## Crystals that contain mercury: band gaps

Below you'll find band gaps for 11 crystals that contain mercury. These are calculated values. I used GPAW with LDA. Before these runs, the structures were relaxed with a different method, PBEsol. The mean atomic mass column comes straight from the formula, not from the calculations.

```json
[
  {"crystal": "AuHgPbSb2 (Cm)", "mean atomic mass (u)": 170, "band gap (eV)": 0.0},
  {"crystal": "CuHg3 (P6_3/mmc)", "mean atomic mass (u)": 166, "band gap (eV)": 0.0},
  {"crystal": "HgTe (wurtzite)", "mean atomic mass (u)": 164, "band gap (eV)": 0.0},
  {"crystal": "Cs2HgI4 (P2_1)", "mean atomic mass (u)": 139, "band gap (eV)": 1.9},
  {"crystal": "Zn2Hg4Te3Se3 (Pm)", "mean atomic mass (u)": 129, "band gap (eV)": 0.0},
  {"crystal": "MgZnHg2Te4 (Pmm2)", "mean atomic mass (u)": 125, "band gap (eV)": 0.1},
  {"crystal": "Mg2Zn3HgTe6 (P3m1)", "mean atomic mass (u)": 101, "band gap (eV)": 0.4},
  {"crystal": "Zn3HgSe4 (Pm)", "mean atomic mass (u)": 89, "band gap (eV)": 0.3},
  {"crystal": "ZnHgS2 (P2)", "mean atomic mass (u)": 83, "band gap (eV)": 0.3},
  {"crystal": "MgIn4HgS8 (F-43m)", "mean atomic mass (u)": 67, "band gap (eV)": 0.8},
  {"crystal": "TiHgO3 (R-3c)", "mean atomic mass (u)": 59, "band gap (eV)": 1.4}
]
```

Crystals with a larger band gap mostly have a lower mean atomic mass. It's a tendency, not a rule. Compare Cs2HgI4 with ZnHgS2. Cs2HgI4 has a larger band gap (1.9 eV against 0.3 eV). Its mean atomic mass, though, is higher: 139 u against 83 u.